### Crystals of four elements: volume per atom and density

This table brings together 12 crystals of four elements and their volume per atom and density. The numbers come from r2SCAN calculations run in GPAW.

| crystal | volume per atom (Å³) | density (g/cm³) |
|---|---|---|
| Ti4PdPt3Si4 (P-43m) | 16.8 | 8.2 |
| VAlMoGe3 (Cm) | 14.8 | 7.3 |
| BaYCu2O5 (P4/mmm) | 12.4 | 6.4 |
| V4AsPC2 (P-6m2) | 11.5 | 6.0 |
| ZnBeCdTe3 (P3m1) | 28.5 | 5.5 |
| ZnAg2PbS4 (I-42m) | 23.6 | 5.4 |
| Sr2ZrTiO6 (P4mm) | 13.2 | 5.2 |
| ZrHfTi6O16 (Pmmm) | 11.0 | 5.1 |
| Si3GeSnC3 (Pm) | 14.1 | 4.6 |
| Al5Ga3As7P (Cm) | 22.6 | 4.1 |
| CsKSiF6 (F-43m) | 17.7 | 3.3 |
| BaAl2B2O7 (R32) | 15.0 | 3.0 |

Of all the crystals in the table, ZnBeCdTe3 has the largest volume per atom at 28.5 Å³, while ZrHfTi6O16 has the smallest volume per atom at 11.0 Å³. We looked for a connection between the density and the volume per atom in these data, but there is no clear one. Density follows directly from two numbers: the mean atomic mass and the volume per atom. Divide the first by the second, and if the mass is in u and the volume in Å³, multiply by 1.6605 to get g/cm³. If we split the table, the 4 crystals that contain oxygen come to a mean volume per atom of 12.9 Å³, against 18.7 Å³ for all others.